For 8 crystals that contain hafnium, the table gives the mean nearest-neighbour distances as calculated with PBEsol. The calculations were run in Quantum ESPRESSO. The mean atomic mass follows from the formula of each crystal, so it is known before any calculation is run.

```
crystal,mean atomic mass (u),mean nearest-neighbour distance (Å)
HfAuSiP (P4/nmm),109,2.647
Hf4TiC5 (R-3m),82,2.269
Zr3Hf5N8 (P2/m),80,2.243
HfSO (P2_13),76,2.233
SrCaHf2O6 (Amm2),58,2.136
Zr2HfTiS4O4 (C2),50,2.089
LaScHf2O7 (C2),59,2.012
Hf3VO8 (C2/m),60,1.989
```

The two ends of the mean nearest-neighbour distance column are HfAuSiP, whose value of 2.647 Å is the largest, and Hf3VO8, whose value of 1.989 Å is the smallest. In this table, a larger mean nearest-neighbour distance mostly goes along with a higher mean atomic mass. One exception is SrCaHf2O6 compared with Hf3VO8: its mean nearest-neighbour distance is larger, 2.136 Å against 1.989 Å, but its mean atomic mass of 58 u is lower than the 60 u of Hf3VO8.